# The mean nearest-neighbour distance, minimum direct gap, surface energy and ionisation energy of films with (100) faces

The following table gathers the mean nearest-neighbour distance, minimum direct gap, surface energy and ionisation energy of 10 films with (100) faces. All values come from calculations with PBEsol, carried out in the unnamed plane-wave code.

| crystal | crystal structure | film | mean nearest-neighbour distance (Å) | minimum direct gap (eV) | surface energy (J/m²) | ionisation energy (eV) |
|---|---|---|---|---|---|---|
| Ca2PtO4(100) | Pbam | 5.7 Å | 2.060 | 0.50 | 1.822 | 3.92 |
| SiO2(100) | Pna2_1 | 5.1 Å | 1.621 | 5.65 | 0.700 | 8.40 |
| In5As4P(100) | I-4 | 19.1 Å | 2.598 | 0.56 | 0.792 | 4.43 |
| CuAsS(100) | Pnma | 5.6 Å | 2.219 | 0.35 | 0.487 | 4.57 |
| LiInO2(100) | I4_1/amd | 10.8 Å | 2.141 | 2.11 | 0.796 | 5.53 |
| Pb3Te2S(100) | I4/mmm | 4.5 Å | 2.899 | 1.15 | 0.208 | 4.76 |
| K5Ba2Sb3(100) | I4/mmm | 11.6 Å | 3.465 | 0.42 | 0.316 | 2.55 |
| Ba2CdAs2(100) | Cmc2_1 | 6.8 Å | 2.837 | 0.74 | 0.839 | 3.45 |
| ScZrTaO6(100) | P4_2nm | 7.2 Å | 1.954 | 3.46 | 1.208 | 7.61 |
| SnPb2Se3(100) | Immm | 4.3 Å | 2.766 | 1.58 | 0.255 | 4.76 |

The mean nearest-neighbour distance is largest for K5Ba2Sb3(100), where it reaches 3.465 Å, and smallest for SiO2(100), where it comes to 1.621 Å. In most cases, a crystal with a larger mean nearest-neighbour distance has a lower ionisation energy, though this should be read as a tendency rather than a strict rule. The tendency does not hold for Pb3Te2S(100) and Ca2PtO4(100). With a larger mean nearest-neighbour distance (2.899 Å against 2.060 Å), Pb3Te2S(100) still has a higher ionisation energy (4.76 eV against 3.92 eV).